# Summary of density, Poisson's ratio, lattice parameter a and bulk modulus for crystals of space group Fm-3m

For 6 crystals of space group Fm-3m, the density, Poisson's ratio, lattice parameter a and bulk modulus were calculated with LDA, using CP2K. The results are given in the table below.

| crystal | density (g/cm³) | Poisson's ratio | a (Å) | bulk modulus (GPa) |
|---|---|---|---|---|
| Ca6PbBiN2 | 5.124 | 0.19 | 9.61 | 60 |
| Ca6SnBiN2 | 4.476 | 0.19 | 9.60 | 61 |
| Ca6BiSbN2 | 4.546 | 0.16 | 9.57 | 62 |
| Sc6TlSnB2 | 5.369 | 0.19 | 9.13 | 90 |
| Rb2BiAsO6 | 6.749 | 0.11 | 8.15 | 74 |
| Ca3Al | 2.071 | 0.27 | 7.79 | 29 |

At the upper end of the Poisson's ratio values is Ca3Al, with 0.27. At the lower end is Rb2BiAsO6, with 0.11. In most cases, a higher density goes together with a lower Poisson's ratio. One exception: Sc6TlSnB2 has a higher density than Ca6BiSbN2 (5.369 g/cm³ against 4.546 g/cm³), while the Poisson's ratio of Sc6TlSnB2 is higher (0.19 against 0.16).